For 8 crystals that contain oxygen, we calculated band gaps with LAK, using VASP. The results are given in the following table. The geometries were taken from an earlier relaxation with PBEsol. The mean atomic mass listed in the table is not a calculated result. It follows directly from the chemical formula.

| crystal | band gap (eV) | mean atomic mass (u) |
|---|---|---|
| GePbCO (R3m) | 0.0 | 77 |
| SrHfO3 (P4/mbm) | 4.5 | 63 |
| LiWO3 (cubic perovskite) | 0.0 | 48 |
| TiRu2WO8 (P2/m) | 0.0 | 47 |
| Hf2TiSiO8 (I-4m2) | 4.4 | 47 |
| Cr3O (P-31c) | 0.0 | 43 |
| HfSiGe2O8 (P2/m) | 2.8 | 40 |
| NaAgH2O2 (Pma2) | 1.9 | 27 |

Comparing the mean atomic mass with the band gap across the table reveals no consistent pattern. The mean band gap is 0.4 eV for the crystals outside the group of 3 that contain hafnium, and 3.9 eV within that group.

Calculations of this kind do not show whether all of these crystals can be made, and some of them exist only on paper.